For this exercise we calculated the bulk modulus, formation energy, Young's modulus and volume per atom of 13 crystals of space group P31m with PET-OMAD-S, using UPET, and collected the results in the table.

```
crystal         bulk modulus (GPa)  formation energy (eV/atom)  Young's modulus (GPa)  volume per atom (Å³)
TaVCN                          291                       -0.80                  450.0                 9.845
Ta3Nb2VN6                      285                       -1.29                  413.2                10.990
ZrHf3Ti2C3N3                   228                       -1.28                  340.7                11.214
B6SbP2N3                       193                        0.01                  258.4                 9.555
Mg2ZnSi3N6                     164                       -0.86                  225.1                10.719
Ti5NbC3                        143                       -0.69                  176.4                13.088
Hf3TiSi2C6                     165                       -0.15                  152.8                13.008
YGa3In2N6                      141                       -0.48                  135.9                13.794
GaIn5P6                         66                       -0.23                   81.6                24.459
AlIn5P6                         67                       -0.26                   80.8                24.488
In6Sb3AsP2                      49                       -0.09                   55.6                30.285
Zn6P3I2Br                       31                       -0.34                   34.0                24.549
Sr3Al6InCd2Sb3                  41                       -0.17                   18.1                27.133
```

Of the crystals in the table, In6Sb3AsP2 has the largest volume per atom, 30.285 Å³, and B6SbP2N3 has the smallest, 9.555 Å³. Crystals with a larger volume per atom mostly have a lower Young's modulus, although this is a tendency rather than a strict rule.

Ta3Nb2VN6 and B6SbP2N3 go against this. The volume per atom is larger for Ta3Nb2VN6 (10.990 Å³) than for B6SbP2N3 (9.555 Å³), whereas the Young's modulus of Ta3Nb2VN6, 413.2 GPa, is higher than that of B6SbP2N3, 258.4 GPa. The 6 crystals that contain nitrogen have a mean volume per atom of 11.020 Å³, the others one of 22.430 Å³.